In the table that follows, 10 crystals that contain phosphorus are listed together with their band gap and effective electron mass. These values were not measured but calculated, with PBEsol in GPAW 26.7.0. Unlike the other columns, the mean atomic mass was not calculated but taken from the chemical formula.

| crystal | structure | band gap (eV) | mean atomic mass (u) | electron mass (mₑ) |
|---|---|---|---|---|
| K2Be2AsP | P-6m2 | 0.801 | 34 | 0.43 |
| K2BiPCO7 | P2_1/m | 3.880 | 37 | 1.09 |
| Mg3Cd3P4 | P-42m | 0.409 | 53 | 0.07 |
| Al3BiAsP | Imm2 | 0.648 | 66 | 0.11 |
| B6P5N | P31m | 0.747 | 19 | 0.33 |
| CsZnPS4 | I-4 | 2.568 | 51 | 1.38 |
| Ga2AsP | Cm | 0.950 | 61 | 0.15 |
| NaPdPSe4 | I4/mcm | 0.717 | 68 | 0.40 |
| LuPO4 | I4_1/amd | 5.986 | 45 | 0.46 |
| Zn2SiSnP4 | I-4 | 1.092 | 50 | 0.39 |

Crystals with a larger band gap tended to have a larger effective electron mass as well. An exception was found in Ga2AsP and NaPdPSe4. Although the band gap was larger for Ga2AsP (0.950 eV) than for NaPdPSe4 (0.717 eV), the effective electron mass of Ga2AsP was smaller: 0.15 mₑ against 0.40 mₑ. Similarly, LuPO4 showed a larger band gap than CsZnPS4 (5.986 eV and 2.568 eV, respectively) and nevertheless an effective electron mass that was smaller (0.46 mₑ and 1.38 mₑ). The values of the band gap spanned the range between Mg3Cd3P4, with 0.409 eV, and LuPO4, with 5.986 eV.